### Formation energy, Poisson's ratio and elastic constant C12 for a set of crystals of three elements

Table 1 lists the formation energy, Poisson's ratio and elastic constant C12 of 10 crystals of three elements, calculated at the MACE-MPA-0 level with MACE.

```
crystal,structure,formation energy (eV/atom),Poisson's ratio,C12 (GPa)
In2Ni3Au,I4mm,-0.037,0.406,65.7
NiAuSn2,P-31m,-0.173,0.349,78.0
CoNiMo,I4mm,0.076,0.335,101.2
NbCo2Ir,P4/mmm,-0.304,0.305,225.8
SiGeSn2,P-4m2,0.080,0.332,38.2
NbSi2C3,P3m1,-0.043,0.298,111.7
Fe2CoPt,P-6m2,0.011,0.372,159.5
HfNb3N4,Pm-3m,-1.149,0.394,176.9
Sc2InN3,P-3m1,-1.193,0.244,116.7
LaMg2Mn,P4/mmm,0.143,0.221,18.4
```

There is a clear tendency for the formation energy to be lower in crystals whose elastic constant C12 is higher. One departure from this trend involves Fe2CoPt and NiAuSn2: although the elastic constant C12 of Fe2CoPt is higher (159.5 GPa versus 78.0 GPa), its formation energy, 0.011 eV/atom, is higher than that of NiAuSn2, −0.173 eV/atom. Among the crystals listed, the highest formation energy is found for LaMg2Mn, at 0.143 eV/atom, while Sc2InN3 has the lowest, at −1.193 eV/atom.